## Maximum atomic spin moment and band gap of crystals that contain fluorine

What follows are calculated maximum atomic spin moment and band gap for 15 crystals that contain fluorine. I did the calculations in the unnamed plane-wave code at the PBE level.

```
crystal             structure  max. spin moment of an atom (μB)  band gap (eV)
MgMnF4                 P4/mmm                              4.33           2.60
Na2MnFeF6                C2/m                              4.20           0.36
K2MgMnF6                 C2/m                              4.19           2.46
MnF2                   rutile                              4.17           2.23
RbK2Mn2F7              I4/mmm                              4.16           1.57
MnAlGaFeF10                Cm                              4.08           0.68
K2MgFeF6                 C2/m                              3.39           0.34
MnCuRh2F12                P-1                              2.64           0.00
Rb4CrPtF12               R-3m                              1.61           0.00
KNiF3        cubic perovskite                              1.56           1.53
Cs4PtIrF12              P-3m1                              0.49           0.00
Rb2IrF6                 P-3m1                              0.49           0.00
Cu2AgF4                  Cmmm                              0.39           0.00
InCuF4                   Cmmm                              0.15           0.00
AlInCu2F8                Immm                              0.07           0.00
```

As far as I can see, band gap and maximum atomic spin moment tend to rise together here. RbK2Mn2F7 and Na2MnFeF6 don't fit the trend. Although RbK2Mn2F7 has the larger band gap (1.57 eV versus 0.36 eV), its maximum atomic spin moment is smaller: 4.16 μB against 4.20 μB. The 3 crystals that contain magnesium have a mean band gap of 1.80 eV. For the others it is 0.53 eV. As usual for PBE, the calculated band gaps are likely smaller than the measured ones.